# Crystals that contain scandium: band gaps

This table covers 21 crystals that contain scandium. Its columns give the band gaps, computed with PW91 using FLEUR MaX-R8.1. The geometries were fixed in advance. They had been relaxed with PBEsol. The mean atomic mass is not a calculated result. It follows directly from the formula.

```
crystal	structure	band gap (eV)	mean atomic mass (u)
ScAlN2	P4/mmm	0.711	24.99
Sc2AlP3	P-6m2	0.000	34.97
Sc2AlN3	P-3m1	0.399	26.49
YSc2N3	P-3m1	0.000	36.81
ScBN2	Pmn2_1	0.824	20.95
Sc2GaInN4	P2/m	1.621	41.31
ScGaN2	R-3m	1.454	35.67
La2ScTl9	P-3m1	0.000	180.18
ScBN2	P-4m2	0.620	20.95
ScBN2	P4/mmm	0.000	20.95
ScTe	NiAs type	0.000	86.28
ScAg	CsCl type	0.000	76.41
Sc4AlN5	R-3m	0.157	27.68
Sc2GaN3	I4/mmm	0.430	33.61
YScN2	P-3m1	0.000	40.47
ScN	rock salt	0.000	29.48
YScAlN3	I4mm	0.378	33.81
Sc3InN	Pm-3m	0.000	52.74
YSc2In2N5	R3m	0.886	47.85
ScZnInO4	R3m	1.568	41.31
La2ScAlO6	R-3	4.360	44.58
```

Put the mean atomic mass next to the band gap. No clear pattern shows up in this set.